### A table of bulk modulus and lattice parameter a for crystals of the CsCl type

For each of 10 crystals of the CsCl type, we calculated the bulk modulus and lattice parameter a with rev-vdW-DF2, using VASP, and the results are collected in the table below.

\begin{tabular}{lrr}
\hline
crystal & bulk modulus (GPa) & a (Å) \\
\hline
RuSi & 259.5 & 2.9290 \\
AlPt & 191.7 & 3.0782 \\
YZn & 63.7 & 3.5477 \\
AlRu & 211.0 & 2.9909 \\
PbSe & 51.6 & 3.7529 \\
YIn & 60.7 & 3.7325 \\
AlNi & 163.7 & 2.8773 \\
AlCo & 186.0 & 2.8356 \\
TlI & 21.0 & 4.2008 \\
AlIr & 238.7 & 3.0060 \\
\hline
\end{tabular}

A higher bulk modulus and a smaller lattice parameter a tend to go together in these crystals, even if not every crystal fits the pattern. AlIr and AlNi are an example that does not fit. Although the bulk modulus of AlIr is higher (238.7 GPa, versus 163.7 GPa for AlNi), its lattice parameter a is larger (3.0060 Å, versus 2.8773 Å). RuSi and AlCo likewise do not follow this pattern. With 259.5 GPa, RuSi has a higher bulk modulus than AlCo, which has 186.0 GPa, but the lattice parameter a of RuSi (2.9290 Å) is larger than that of AlCo (2.8356 Å).